# Calculated elastic constant C33, elastic constant C12 and maximum zone-centre phonon frequency without LO shift of crystals that contain magnesium

Each row is one of 13 crystals that contain magnesium, and the columns give its elastic constant C33, elastic constant C12 and maximum zone-centre phonon frequency without LO shift as calculated with PET-MAD-S 1.6 using UPET 0.3.1.

| crystal | structure | C33 (GPa) | C12 (GPa) | max. phonon at Γ, no LO shift (cm⁻¹) |
|---|---|---|---|---|
| La2MgTlAg4 | P4/mmm | 66.3 | 50 | 166 |
| Mg4GaBi | R-3m | 77.8 | 23 | 254 |
| Mg2SnPCl3 | P4/mmm | 92.7 | 28 | 272 |
| Mg6Te5Se | P-3m1 | 92.7 | 26 | 289 |
| MgZn3Se4 | I-42m | 79.2 | 46 | 299 |
| Mg2Cd2Te3Se | R3m | 65.0 | 29 | 307 |
| MgPb2S3 | P-3m1 | 109.0 | 40 | 316 |
| Mg4AlSb | R-3m | 91.8 | 24 | 317 |
| Mg4PbS5 | I4/mmm | 141.5 | 49 | 355 |
| MgPb2F6 | P-3m1 | 100.9 | 74 | 534 |
| Mg2MoP2F | P-6m2 | 197.0 | 34 | 607 |
| MgTi4InC2 | P-6m2 | 203.7 | 52 | 623 |
| MgTiO3 | R-3 | 275.8 | 132 | 694 |

Where the maximum zone-centre phonon frequency without LO shift is higher, the elastic constant C33 is usually higher too. One pair that goes against it is Mg2Cd2Te3Se (maximum zone-centre phonon frequency without LO shift 307 cm⁻¹, elastic constant C33 65.0 GPa) and Mg2SnPCl3 (maximum zone-centre phonon frequency without LO shift 272 cm⁻¹, elastic constant C33 92.7 GPa). Mg2Cd2Te3Se has the higher maximum zone-centre phonon frequency without LO shift, yet its elastic constant C33 is lower. The 3 crystals that contain selenium have a mean elastic constant C33 of 79.0 GPa, the others one of 135.7 GPa. Start with the extremes: the elastic constant C33 is highest for MgTiO3, at 275.8 GPa, and lowest for Mg2Cd2Te3Se, at 65.0 GPa.